We calculated the mean nearest-neighbour distance and formation energy of 15 crystals of space group Pmmn. The method was LDA, and the runs were done in SIESTA.

```
crystal	mean nearest-neighbour distance (Å)	formation energy (eV/atom)
Ta2O5	1.91	-3.261
ZrBrN	2.32	-2.187
TaMoS4	2.41	-1.257
VMoS4	2.34	-1.141
WMoS4	2.39	-1.122
MgPbS2	2.65	-1.115
Pb2AsF	2.66	-0.898
MoSnS4	2.43	-0.543
Al4CuIr	2.49	-0.417
TaNi3	2.47	-0.403
Cs3AuGe4	2.91	-0.374
Rb3AuGe4	2.85	-0.307
WMoTe4	2.72	-0.110
Ag3Sn	2.88	-0.037
CuSe	2.41	-0.006
```

CuSe has the highest formation energy here, -0.006 eV/atom. Ta2O5 has the lowest, -3.261 eV/atom. The formation energy and the mean nearest-neighbour distance tend to move together. A higher formation energy usually comes with a larger mean nearest-neighbour distance. There can be exceptions. Not every pair follows this. For CuSe, the formation energy is -0.006 eV/atom, above the -0.898 eV/atom of Pb2AsF. But the mean nearest-neighbour distance of CuSe is 2.41 Å, which is smaller than the 2.66 Å of Pb2AsF. 3 of the crystals contain tantalum. Their average formation energy comes to -1.640 eV/atom. The other crystals average -0.688 eV/atom.